I calculated the formation energy and density of states near the Fermi level of 14 crystals of space group R-3m with PBEsol, running VASP, and set out the values in the table below. The mean atomic mass in the table is not a result of the calculations. It follows directly from the chemical formula.

```
crystal     formation energy (eV/atom)  DOS within 0.2 eV of the Fermi level (states/eV per atom)  mean atomic mass (u)
Hf4C3N                          -1.313                                                      0.152                 95.50
Ag4AsF                          -0.190                                                      0.182                 87.57
Tl4C3                            1.557                                                      0.185                121.94
Cu2AgSn                          0.078                                                      0.228                 88.42
Zr2Hf2CN3                       -1.765                                                      0.289                 74.18
ZnAlGa                           0.041                                                      0.331                 54.03
Ta4NbC5                         -0.666                                                      0.340                 87.68
AlGaPt                          -0.740                                                      0.377                 97.26
Sn2CO                            0.174                                                      0.386                 66.36
InWO2                           -1.190                                                      0.387                 82.66
LuYAu6                          -0.677                                                      0.415                180.71
CuAuO2                          -0.068                                                      0.464                 73.13
Ca3La3CdPb                      -0.224                                                      1.100                107.07
MnW                              0.376                                                      1.255                119.39
```

Between formation energy and density of states near the Fermi level the table shows no evident connection. The density of states near the Fermi level ranges from 0.152 states/eV per atom for Hf4C3N to 1.255 states/eV per atom for MnW.